Calculated density and lattice parameter a for crystals of space group Pmm2

Calculated values of density and lattice parameter a are given for 6 crystals of space group Pmm2. The calculations used HSEsol in the unnamed code.

\begin{tabular}{lrr}
\hline
crystal & density (g/cm³) & a (Å) \\
\hline
NiPdSi2 & 7.39 & 3.2345 \\
HfTa2NbN4 & 13.30 & 2.9433 \\
Ta2NbVN4 & 11.70 & 2.8744 \\
Ta2NbRuN4 & 12.18 & 2.9255 \\
NiIrSi2 & 10.49 & 2.8842 \\
TiTa2NbN4 & 11.33 & 2.9005 \\
\hline
\end{tabular}

Sorting by lattice parameter a does not bring the density into any clear order. The largest lattice parameter a belongs to NiPdSi2 and the smallest lattice parameter a to Ta2NbVN4.